# Computed density of states near the Fermi level, surface energy, work function and mean nearest-neighbour distance for films that contain titanium

Listed below are the density of states near the Fermi level, surface energy, work function and mean nearest-neighbour distance of 13 films that contain titanium, as calculated with r2SCAN in the unnamed code.

```
crystal             crystal structure    film  DOS within 0.2 eV of the Fermi level (states/eV per atom)  surface energy (J/m²)  work function (eV)  mean nearest-neighbour distance (Å)
TiB2(10-11)                    P6/mmm   6.1 Å                                                      0.332                    3.2                 4.5                                1.905
TiNbC(11-20)                     P3m1   7.6 Å                                                      0.718                    2.9                 3.2                                2.073
ZrHf2TiN4(010)                   C2/m   7.9 Å                                                      0.499                    2.9                 3.4                                2.106
TiW(001)                       P2_1/m  20.5 Å                                                      1.199                    2.5                 3.4                                2.665
Zr3Ti3SiGe2(10-10)              P-62m  18.2 Å                                                      0.732                    2.3                 3.5                                2.665
TiSiGe(001)                      P2/c   9.0 Å                                                      0.513                    1.7                 4.8                                2.523
TiN(001)                    rock salt   4.2 Å                                                      0.545                    1.6                 2.5                                2.046
Ti3MoSi2C6(100)                    C2  14.5 Å                                                      0.294                    1.5                 3.8                                1.910
Ti2ZnSn(110)                     Pmmm   7.1 Å                                                      1.109                    1.3                 4.2                                2.774
TiNiGe2(100)                   Pmn2_1   9.7 Å                                                      0.522                    1.2                 4.4                                2.457
Ti2In5(100)                    P4/mbm   9.9 Å                                                      0.835                    1.2                 3.9                                2.901
Ti2SeS(11-20)                   P-6m2   8.2 Å                                                      0.840                    1.1                 3.8                                2.416
TiSe(11-20)                 NiAs type  10.1 Å                                                      0.692                    1.0                 3.8                                2.518
```

Within this set, the surface energy cannot be inferred from the work function, as no clear trend connects the two. A mean work function of 4.2 eV is obtained for the 3 crystals that contain germanium, and one of 3.6 eV for the rest. The work function is largest for TiSiGe(001) (4.8 eV) and smallest for TiN(001) (2.5 eV).